This table lists the elastic constant C44, density of states near the Fermi level and lattice parameter a of 7 crystals of space group P4/mmm that contain oxygen, calculated with PBEsol in Quantum ESPRESSO 7.5.

| crystal | C44 (GPa) | DOS within 0.2 eV of the Fermi level (states/eV per atom) | a (Å) |
|---|---|---|---|
| SrAgO2 | 27 | 0.158 | 4.17 |
| SrFeO2 | 70 | 0.460 | 3.84 |
| CaCuO2 | 39 | 0.174 | 3.82 |
| NaPbO2 | 50 | 0.179 | 3.48 |
| InAgO | 3 | 0.171 | 3.41 |
| NaCdO2 | 40 | 0.975 | 3.29 |
| LiTiO2 | 140 | 0.273 | 2.93 |

On the whole, a higher elastic constant C44 goes along with a higher density of states near the Fermi level in this table. LiTiO2 and NaCdO2 go against the trend. With 140 GPa against 40 GPa, LiTiO2 has the higher elastic constant C44, yet its density of states near the Fermi level of 0.273 states/eV per atom is lower than the 0.975 states/eV per atom of NaCdO2. The elastic constant C44 ranges from 3 GPa for InAgO up to 140 GPa for LiTiO2.